### Calculated density, formation energy and lattice parameter a for crystals of space group P-6 that contain nitrogen

This entry gives density, formation energy and lattice parameter a for 9 crystals of space group P-6 that contain nitrogen. The values come from LDA calculations in SIESTA. Mean atomic mass does not depend on the calculations. The formula fixes it.

| crystal | density (g/cm³) | mean atomic mass (u) | formation energy (eV/atom) | a (Å) |
|---|---|---|---|---|
| Na3Al3Ga2N6 | 3.7 | 26.7 | -0.5570 | 6.76 |
| Na3Sc3Ga2N6 | 4.0 | 30.5 | -1.0017 | 6.79 |
| Na3Ga2In3N6 | 5.3 | 45.5 | -0.1840 | 7.12 |
| TiTa2Nb2MoN6 | 10.0 | 64.6 | -1.7107 | 5.13 |
| Na3Ga2Tl3N6 | 7.1 | 64.7 | 0.0961 | 7.25 |
| Ta2Nb2VMoN6 | 10.1 | 64.9 | -1.5451 | 5.10 |
| TaVN2 | 10.8 | 65.0 | -1.7561 | 5.00 |
| ZrTa2Nb2MoN6 | 10.1 | 68.2 | -1.7142 | 5.19 |
| TaNbN2 | 11.3 | 75.5 | -1.8220 | 5.17 |

Lattice parameter a ranges from 5.00 Å for TaVN2 to 7.25 Å for Na3Ga2Tl3N6. A higher formation energy mostly goes with a larger lattice parameter a in this table. An example that breaks the trend is Ta2Nb2VMoN6, whose formation energy of -1.5451 eV/atom is higher than the -1.7142 eV/atom of ZrTa2Nb2MoN6, but whose lattice parameter a of 5.10 Å is smaller than the 5.19 Å of ZrTa2Nb2MoN6. The mean lattice parameter a is 5.12 Å over the 5 crystals that contain tantalum. Over the others it is 6.98 Å. With LDA, expect slightly small volumes and slightly high densities compared with measurement.